### Computed density, band gap, formation energy and volume per atom for crystals that contain mercury

We calculate the density, band gap, formation energy and volume per atom of 10 crystals that contain mercury with HSE06, using VASP 6.6.1, and collect the values in the table below.

```
crystal        structure  density (g/cm³)  band gap (eV)  formation energy (eV/atom)  volume per atom (Å³)
Li2HgSiTe3S           Cm              4.9          1.577                       −0.65                  27.8
Cd5HgSe6            P31m              5.9          1.262                       −0.68                  29.1
Ag2HgSiSe3O           Cm              6.0          1.135                       −0.57                  24.3
Ag2HgSiTeSe2O         Cm              6.1          0.983                       −0.52                  25.5
GaAgHg2S4          I-42m              6.2          1.217                       −0.42                  23.9
ZnHg2PbS4            R3m              6.3          1.345                       −0.38                  26.4
MgHg3Se2S2           R3m              6.5          0.469                       −0.56                  26.9
GaHgSbTe             R3m              6.8          0.195                       −0.25                  31.8
CdHg2Se3          Cmc2_1              7.1          0.460                       −0.45                  29.3
Au2HgSiTe3S           Cm              7.5          0.836                       −0.16                  28.7
```

The highest density belongs to Au2HgSiTe3S (7.5 g/cm³), the lowest to Li2HgSiTe3S (4.9 g/cm³). A higher formation energy tends to go with a higher density in this table. Counter to this tendency, the density of GaAgHg2S4 (6.2 g/cm³) is lower than that of MgHg3Se2S2 (6.5 g/cm³), even though the formation energy of GaAgHg2S4 is higher (−0.42 eV/atom vs −0.56 eV/atom).